## Computed band gaps for a set of crystals of four elements

Listed in the table are the band gaps of 8 crystals of four elements, computed with PBE+D3 using the CP2K 2026.2 code. The structures themselves come from an earlier relaxation with PBE, not from the method used for the properties. The mean atomic mass was not obtained from the calculations but simply worked out from each formula.

```
crystal	structure	mean atomic mass (u)	band gap (eV)
Cu2AgAuSn2	I4mm	111.6	0.000
GaInSbAs	Pm	95.3	0.000
Cu2HgSnS4	Pmn2_1	71.8	0.000
Ba2TlCuO5	P4/mmm	69.2	0.000
Cs2GaAgF6	Fm-3m	55.7	2.689
Na5AuSO2	P4/mmm	41.8	1.923
CaLiAlF6	P-31c	20.9	7.643
NaLiCl2O8	Amm2	19.1	5.324
```

Averaged over the 3 crystals that contain copper, the band gap is 0.000 eV. For the remaining crystals the average is 3.516 eV. The mean atomic mass runs against the band gap here. In most pairs of crystals, the one with the larger band gap has the lower mean atomic mass. Look at Cs2GaAgF6 and Na5AuSO2 to see that the rule is not strict: Cs2GaAgF6 has a larger band gap (2.689 eV against 1.923 eV), but a higher mean atomic mass (55.7 u against 41.8 u).

As a rule, band gaps from PBE+D3 are smaller than measured band gaps. A word of caution: calculations like these say nothing about whether every crystal here can be made, and some of them are known only on paper.